# Table of band gaps for crystals that contain indium

For 10 crystals that contain indium I computed the band gaps using r2SCAN as implemented in GPAW. The values are collected below. I used structures relaxed with LDA as input for these calculations. Unlike the other columns, the mean atomic mass needs no calculation, since the formula fixes it.

```
crystal     structure  mean atomic mass (u)  band gap (eV)
Al5InPN5         P3m1                  29.2            0.0
Al3InN4         Pm-3m                  31.5            2.8
Ga5InSbN5        P3m1                  54.6            0.0
GaIn3P4         P-43m                  67.3            1.4
In3AsPN          P3m1                  77.4            0.0
Al2InSb2As      I-4m2                  81.2            0.9
GaInAs2         P-4m2                  83.6            0.5
In3As2P          P3m1                  87.5            0.5
InSb         wurtzite                 118.3            0.4
InTlTe2        I4/mcm                 143.6            0.3
```

For the 3 entries that contain aluminium, the mean band gap comes to 1.2 eV, compared with 0.4 eV for all others. The band gap and the mean atomic mass appear unrelated here.